The following data cover 10 films that contain fluorine. Their band gap and mean nearest-neighbour distance were calculated with PBE, using the unnamed code.

```
crystal         crystal structure                    film  band gap (eV)  mean nearest-neighbour distance (Å)
PdPtF6(11-20)                 R-3                   5.3 Å            0.0                               1.9288
RbF(001)                rock salt                  17.2 Å            4.9                               2.8380
K2MgMnF6(110)                C2/m                   9.3 Å            2.2                               2.1181
CdF2(111)                fluorite                   6.3 Å            3.2                               2.3739
KNaY2F8(11-20)                  –  8 Å, Na at the surface            6.4                               2.2358
Ag2F(11-20)             CdI2 type                   4.6 Å            0.0                               2.4418
CsKY2F8(11-20)                  –  8 Å, Cs at the surface            6.4                               2.2851
BaCdPF(100)                P4/nmm                  13.1 Å            1.1                               2.6150
RbKY2F8(11-20)                  –  8 Å, Rb at the surface            6.4                               2.2749
SrF2(110)                fluorite                  10.4 Å            5.4                               2.4739
```

Within this set of crystals, the band gap cannot be read off from the mean nearest-neighbour distance. A nearly identical mean nearest-neighbour distance need not mean a similar band gap, as Ag2F(11-20) (2.4418 Å, 0.0 eV) and SrF2(110) (2.4739 Å, 5.4 eV) show.